Point defects in crystals that contain silicon and their calculated maximum gap near the Fermi level and maximum atomic spin moment

For 6 point defects in crystals that contain silicon, we calculated the maximum gap near the Fermi level and maximum atomic spin moment with HSE06@PBE, using GPAW, and collect the results in the following table. Before these calculations, the structures were relaxed with a different method, PBEsol.

```
crystal,crystal structure,defect,max. gap near the Fermi level (eV),max. spin moment of an atom (μB)
Si3Ge3N8,P-6,12.5% C,1.761,0.2
SiO2,C2,"N-doped, cell of 24 atoms",3.519,0.3
Si3GeO8,Cmmm,"Ag-doped, cell of 48 atoms",3.156,0.4
Si3N4,P31c,"Se-doped, cell of 28 atoms",2.353,0.2
Y2Si2O7,P2_1/c,25% Zr,5.335,0.6
Si3H,–,"H vacancy, sheet, cell of 31 atoms",0.995,0.2
```

In most cases, a larger maximum gap near the Fermi level goes together with a larger maximum atomic spin moment. A comparison of N-doped SiO2 with Ag-doped Si3GeO8 runs against this tendency: N-doped SiO2 has a larger maximum gap near the Fermi level (3.519 eV against 3.156 eV), and yet its maximum atomic spin moment, 0.3 μB, is smaller than the 0.4 μB of Ag-doped Si3GeO8. The 3 crystals that contain oxygen have a mean maximum gap near the Fermi level of 4.003 eV, compared with 1.703 eV for the remaining crystals.